## Point defects in crystals that contain hafnium: density of states near the Fermi level and defect formation energy

Below are 10 point defects in crystals that contain hafnium with their density of states near the Fermi level and defect formation energy. Each value was computed in VASP at the r2SCAN level.

```json
[
  {"crystal": "ZrHfC2", "crystal structure": "R-3m", "defect": "Zr vacancy, cell of 27 atoms", "DOS within 0.4 eV of the Fermi level (states/eV per atom)": 0.291, "defect formation energy (eV)": 9.6},
  {"crystal": "HfTaNb2C4", "crystal structure": "P4mm", "defect": "Hf-on-Ta antisite, cell of 32 atoms", "DOS within 0.4 eV of the Fermi level (states/eV per atom)": 0.280, "defect formation energy (eV)": -1.1},
  {"crystal": "Hf2CO", "crystal structure": "R-3m", "defect": "Hf vacancy, cell of 27 atoms", "DOS within 0.4 eV of the Fermi level (states/eV per atom)": 0.235, "defect formation energy (eV)": 1.9},
  {"crystal": "HfTiSi4", "crystal structure": "F222", "defect": "Ti-on-Hf antisite, cell of 36 atoms", "DOS within 0.4 eV of the Fermi level (states/eV per atom)": 0.334, "defect formation energy (eV)": -0.2},
  {"crystal": "ZrHfTiN3", "crystal structure": "P2/m", "defect": "Zr-on-Ti antisite (site 2 of 2), cell of 24 atoms", "DOS within 0.4 eV of the Fermi level (states/eV per atom)": 0.332, "defect formation energy (eV)": 0.0},
  {"crystal": "Zr2HfTiSi4", "crystal structure": "Pm", "defect": "Ti-on-Zr antisite (site 2 of 2), cell of 32 atoms", "DOS within 0.4 eV of the Fermi level (states/eV per atom)": 0.321, "defect formation energy (eV)": 0.4},
  {"crystal": "Hf4N3", "crystal structure": "I4/mmm", "defect": "N vacancy (site 2 of 2), cell of 34 atoms", "DOS within 0.4 eV of the Fermi level (states/eV per atom)": 0.458, "defect formation energy (eV)": 0.1},
  {"crystal": "HfTi2N3", "crystal structure": "P-3m1", "defect": "Hf-on-Ti antisite, cell of 24 atoms", "DOS within 0.4 eV of the Fermi level (states/eV per atom)": 0.349, "defect formation energy (eV)": 0.0},
  {"crystal": "Hf6C5", "crystal structure": "C2/m", "defect": "H interstitial, cell of 34 atoms", "DOS within 0.4 eV of the Fermi level (states/eV per atom)": 0.224, "defect formation energy (eV)": -0.7},
  {"crystal": "HfP", "crystal structure": "P6_3/mmc", "defect": "P-on-Hf antisite, cell of 32 atoms", "DOS within 0.4 eV of the Fermi level (states/eV per atom)": 0.280, "defect formation energy (eV)": 7.0}
]
```

The defect formation energy spans from -1.1 eV for the Hf-on-Ta antisite in HfTaNb2C4 to 9.6 eV for the Zr vacancy in ZrHfC2. No clear trend links the density of states near the Fermi level to the defect formation energy here. Neutral defects only. The reference for exchanged atoms is the pure elements.